For 6 crystals of space group Pmmm, the effective hole mass and band gap were calculated with LAK in VASP and collected in the table below. The crystal structures had been relaxed beforehand with r2SCAN.

```
crystal     hole mass (mₑ)  band gap (eV)
Zr3SiO8                1.1            2.1
HfTi3O8                2.2            2.3
SiGeSn2O8              1.5            2.6
HfSn3O8                1.6            2.6
BaSrZrTiO6             1.4            2.9
BaSrTiSnO6             1.2            3.3
```

The effective hole mass of a crystal here gave no useful indication of its band gap. No crystal in the table exceeded HfTi3O8 in effective hole mass, which came to 2.2 mₑ, and none fell below Zr3SiO8, at 1.1 mₑ.